# Lead-doped crystals that contain germanium: change in volume per atom and density of states near the Fermi level

The change in volume per atom and density of states near the Fermi level shown here were obtained from PBEsol calculations in the unnamed plane-wave code for 8 lead-doped crystals that contain germanium.

| crystal | crystal structure | defect | change in volume (%) | DOS within 0.4 eV of the Fermi level (states/eV per atom) |
|---|---|---|---|---|
| Ni4Si3Ge | R3 | Pb-doped, cell of 32 atoms | 3.181 | 0.410 |
| Ni2Pt2SiGe3 | Pm | Pb-doped, cell of 32 atoms | 3.620 | 0.386 |
| NiPtSiGe | Pmn2_1 | Pb-doped, cell of 32 atoms | 3.441 | 0.358 |
| Si2GeSn | P-6m2 | Pb-doped, cell of 32 atoms | 0.550 | 0.133 |
| Fe6Ge2B | P-62m | Pb-doped, cell of 27 atoms | 3.698 | 0.699 |
| BaMg2Ge2 | I4/mmm | Pb-doped, cell of 25 atoms | 1.794 | 0.407 |
| Co3PdSi3Ge | R3 | Pb-doped, cell of 32 atoms | 2.984 | 0.383 |
| Li4MgHg2Ge | R3m | Pb-doped, cell of 32 atoms | 1.567 | 0.230 |

I found that a higher density of states near the Fermi level usually went together with a larger change in volume per atom. Pb-doped BaMg2Ge2 and Pb-doped NiPtSiGe went against this. With 0.407 states/eV per atom, Pb-doped BaMg2Ge2 had a higher density of states near the Fermi level than Pb-doped NiPtSiGe, which had 0.358 states/eV per atom. Even so, the change in volume per atom of Pb-doped BaMg2Ge2, 1.794 %, was smaller than that of Pb-doped NiPtSiGe, 3.441 %. A second departure from the tendency appeared for Pb-doped Ni4Si3Ge against Pb-doped Ni2Pt2SiGe3. The higher density of states near the Fermi level belonged to Pb-doped Ni4Si3Ge (0.410 states/eV per atom, compared with 0.386 states/eV per atom for Pb-doped Ni2Pt2SiGe3), but the change in volume per atom we calculated for Pb-doped Ni4Si3Ge (3.181 %) is smaller than that for Pb-doped Ni2Pt2SiGe3 (3.620 %). Pb-doped Fe6Ge2B had the highest density of states near the Fermi level of all the crystals, 0.699 states/eV per atom, whereas the density of states near the Fermi level of Pb-doped Si2GeSn was the lowest, 0.133 states/eV per atom.